For 12 films with (110) faces the calculated surface energy, band gap and electron affinity are given below. The calculations used PBE and were run in Quantum ESPRESSO.

```
crystal        crystal structure    film  surface energy (J/m²)  band gap (eV)  electron affinity (eV)
Cs2LiCl3(110)               Cmcm  12.6 Å                  0.159           4.34                    1.23
NaCl(110)              rock salt  18.1 Å                  0.319           4.32                    1.95
CaHF(110)           half-Heusler  11.6 Å                  0.539           3.89                    1.00
Al2O3(110)                  C2/m   5.7 Å                  1.433           3.85                    3.30
YNbO4(110)                  C2/c   4.8 Å                  0.913           3.84                    2.37
Y2Si2O7(110)                C2/m   5.4 Å                  1.021           3.70                    2.40
CsI(110)               rock salt  13.9 Å                  0.137           3.39                    1.70
AgPS3(110)                  C2/m  11.3 Å                  0.049           1.48                    4.28
CuCl(110)            zinc blende   3.8 Å                  0.032           1.41                    3.35
YN(110)                rock salt   6.9 Å                  1.980           0.95                    1.90
InN(110)             zinc blende   5.3 Å                  1.305           0.57                    4.57
InAs(110)            zinc blende  17.5 Å                  0.453           0.32                    4.50
```

InN(110) has the largest electron affinity here, at 4.57 eV, and CaHF(110) the smallest, at 1.00 eV. In most pairs of crystals, the one with the larger band gap has the smaller electron affinity. Al2O3(110) and YN(110) go against this tendency. Al2O3(110) has the larger band gap (3.85 eV against 0.95 eV), yet its electron affinity is larger (3.30 eV against 1.90 eV). The band gap hardly separates CaHF(110) (3.89 eV) from Al2O3(110) (3.85 eV), while the electron affinity does: 1.00 eV compared with 3.30 eV.